# Computed shear modulus and elastic constant C33 of crystals that contain platinum

The following data cover 9 crystals that contain platinum. For each, the table gives the shear modulus and elastic constant C33, calculated with PBE in the unnamed code.

```
crystal	structure	shear modulus (GPa)	C33 (GPa)
Cs2PtBr3Cl3	R3m	4.61	15.1
PdPtF6	R-3	7.02	67.2
ZnPtF6	R-3	22.96	78.0
NiPtF6	R-3	28.77	92.3
In4AuPt	R-3m	23.86	101.8
InPt5Pb	P4/mmm	49.25	203.2
Al3NiPt	P3m1	77.94	285.1
Al3CuPt	P3m1	69.76	292.0
Al5NiPt2Ru2	P4mm	81.62	311.3
```

Broadly, the shear modulus follows the elastic constant C33: a higher elastic constant C33 mostly goes with a higher shear modulus. Compare In4AuPt with NiPtF6: the elastic constant C33 of In4AuPt is higher (101.8 GPa against 92.3 GPa), while its shear modulus is lower (23.86 GPa against 28.77 GPa). This runs against the tendency. A mean shear modulus of 76.44 GPa is found for the 3 crystals that contain aluminium, against 22.75 GPa for all other crystals in the table. The shear modulus ranges from 4.61 GPa for Cs2PtBr3Cl3 to 81.62 GPa for Al5NiPt2Ru2.